### The mean nearest-neighbour distance, formation energy and density of crystals of space group Cmmm compared

The mean nearest-neighbour distance, formation energy and density of 12 crystals of space group Cmmm were calculated with PBE in Quantum ESPRESSO, and the results are collected in the following table. The mean atomic mass is fixed by the formula, so it is not among the calculated results. The calculations use PBE, which usually gives slightly larger volumes than measured and therefore slightly lower densities.

```
crystal,mean nearest-neighbour distance (Å),formation energy (eV/atom),density (g/cm³),mean atomic mass (u)
Hf2Ag,3.0232,0.1037,12.54,154.95
Ta3Ga,2.7908,-0.0773,14.49,153.14
LaAl2Co,2.6533,-0.4010,5.14,62.95
TaSi,2.5960,-0.2300,10.99,104.52
Zr3HfC2N2,2.3087,-1.3935,8.38,63.02
ScAl2InN4,2.1786,-0.7793,5.28,33.72
FeSnF4,2.1213,-2.0309,4.36,41.76
CrCdO2,2.0866,-1.0868,6.36,49.10
LaTaO4,2.0608,-3.0012,7.09,63.98
TiGeO4,1.9286,-2.3075,4.98,30.75
VRuO4,1.9217,-1.6594,5.84,36.00
Mn2Co2N,1.9044,-0.1053,7.74,48.35
```

As a rule, though not without exceptions, a higher density goes together with a higher mean atomic mass in this table. A case that runs against it is ScAl2InN4, whose density of 5.28 g/cm³ exceeds the 4.36 g/cm³ of FeSnF4, while its mean atomic mass of 33.72 u is lower than the value for FeSnF4, 41.76 u. The heavier atoms of FeSnF4 would by themselves raise its density, yet FeSnF4 is still less dense than ScAl2InN4. What makes the difference is that each of its atoms takes up more room, 15.91 Å³ against 10.60 Å³, and since density is mean atomic mass divided by volume per atom, this is enough to reverse the order. The density ranges from 4.36 g/cm³ for FeSnF4 up to 14.49 g/cm³ for Ta3Ga. For the 3 crystals that contain tantalum, the density averages 10.86 g/cm³, whereas the remaining crystals have a mean of 6.74 g/cm³.